We compute the change in volume per atom, distance to the site's neighbours and maximum atomic spin moment of 9 point defects in crystals that contain oxygen with HSE06, using the unnamed plane-wave code, and collect the results in the table.

```
crystal  crystal structure                      defect  change in volume (%)  mean distance to neighbours (Å)  max. spin moment of an atom (μB)
SrTiO3              I4/mcm  Ru-doped, cell of 40 atoms                  -1.1                           2.7260                             3.113
LaNbO4              I4_1/a                      25% Ce                  -0.6                           2.4918                             0.951
HfO2                P2_1/c  Rh-doped, cell of 24 atoms                  -0.8                           2.1423                             0.542
TiO2              I4_1/amd  Ru-doped, cell of 30 atoms                   0.6                           1.9679                             1.166
SrCaO4                  C2  La-doped, cell of 54 atoms                   1.7                           2.4702                             0.544
La2O3                P-3m1   V-doped, cell of 45 atoms                  -0.6                           2.5543                             1.474
ZrO2                P2_1/c  Zn-doped, cell of 24 atoms                   0.3                           2.2229                             0.790
LiNbO3                 R3c  Gd-doped, cell of 40 atoms                   4.0                           2.2371                             6.832
BaWO4               I4_1/a  Cs-doped, cell of 24 atoms                   4.9                           2.9912                             0.253
```

Cs-doped BaWO4 shows the largest distance to the site's neighbours in the table (2.9912 Å), while Ru-doped TiO2 shows the smallest (1.9679 Å). We find no clear link between the change in volume per atom and the distance to the site's neighbours in this set.